### Table of minimum direct gaps for crystals that contain silicon

We ran LDA calculations in SIESTA for 11 crystals that contain silicon, and the table gives their minimum direct gaps. Mean atomic masses are listed for reference. They follow from the formula alone.

| crystal | mean atomic mass (u) | minimum direct gap (eV) |
|---|---|---|
| NiSi3P4 (I-42m) | 33.36 | 0.5 |
| HfSiC2 (P3m1) | 57.65 | 0.9 |
| AlSiTe (R-3m) | 60.89 | 1.2 |
| MgSiP2 (I-42d) | 28.58 | 1.2 |
| SiSnPbO6 (P2) | 50.00 | 1.6 |
| ScAuSi (half-Heusler) | 90.00 | 1.7 |
| ZnAl2SiO6 (I4/m) | 24.34 | 2.0 |
| MgZnSi2O6 (Cm) | 24.18 | 3.8 |
| SiSe2O6 (P2_1/c) | 31.34 | 4.2 |
| MgSiN2 (Pna2_1) | 20.10 | 4.9 |
| MgSiO3 (R-3) | 20.08 | 6.5 |

The minimum direct gap ranges from 0.5 eV for NiSi3P4 up to 6.5 eV for MgSiO3. In most pairs, the crystal with the larger minimum direct gap has the lower mean atomic mass. The tendency does not hold for ScAuSi and NiSi3P4. The minimum direct gap of ScAuSi is larger, at 1.7 eV against 0.5 eV, but its mean atomic mass is higher: 90.00 u against 33.36 u. Averaged over the 4 crystals that contain magnesium, the minimum direct gap is 4.1 eV, against 1.7 eV for the rest.